The following table collects the calculated Fermi velocities of 6 crystals of space group I4/mmm. The calculations were carried out in SIESTA at the WC level. The structures used here are those obtained earlier by relaxation with PBE. The column of mean atomic masses does not derive from the calculations. It follows from the composition given by the formula.

```
crystal,mean Fermi velocity (×10⁵ m/s),mean atomic mass (u)
VNi3,2.6,57
Ti2Ag,3.3,68
NbGa3,3.4,76
Pt2Si,10.5,139
ScAu2,5.8,146
Au2Pd,8.0,167
```

The Fermi velocity ranges from 2.6 ×10⁵ m/s for VNi3 to 10.5 ×10⁵ m/s for Pt2Si. The Fermi velocity and the mean atomic mass tend to rise together across the table. Of Pt2Si and ScAu2, it is Pt2Si that has the higher Fermi velocity (10.5 ×10⁵ m/s, against 5.8 ×10⁵ m/s for ScAu2). Its mean atomic mass, however, is lower: 139 u against 146 u.